## Density and volume per atom of crystals that contain germanium

Using the unnamed code at the r2SCAN level, the density and volume per atom were computed for 11 crystals that contain germanium, and the table below reports them. The mean atomic mass listed here is derived from the formula, not computed by the workflow.

```
crystal      structure  mean atomic mass (u)  density (g/cm³)  volume per atom (Å³)
Si6Ge7Pb2C        P3m1                 68.96              5.2                22.032
SiGe2Sn             Pm                 73.01              4.9                24.829
W4Si3Ge5          Imm2                 98.56             11.3                14.438
MgGeSbN           P3m1                 58.18              4.7                20.706
TiWGe2            P4mm                 94.24             10.1                15.521
Hf2GeO6          P-3m1                 58.40              9.5                10.211
WSiGe               Cm                 94.85             11.1                14.226
MgZnGeSnO6          R3                 37.70              5.9                10.587
Ti3CoPd2Ge3       Amm2                 70.36              7.9                14.855
Zr4GeO10          Immm                 39.83              6.2                10.619
NiPtGe2         P2_1/c                 99.76             11.2                14.849
```

The highest density in this set belongs to W4Si3Ge5 (11.3 g/cm³), and the lowest density belongs to MgGeSbN (4.7 g/cm³). Across the table, crystals with a higher mean atomic mass mostly have a higher density as well, although the link is not strict. The comparison between SiGe2Sn and Hf2GeO6 departs from this pattern, since SiGe2Sn has the higher mean atomic mass, 73.01 u against 58.40 u, while its density is lower, 4.9 g/cm³ against 9.5 g/cm³. That SiGe2Sn is less dense than Hf2GeO6 while having the heavier atoms is explained entirely by the space per atom. In SiGe2Sn it is 24.829 Å³, in Hf2GeO6 it is 10.211 Å³, and density is the mean atomic mass over the volume per atom. The calculations say nothing about whether each of these crystals can be made, and a number of them exist only on paper.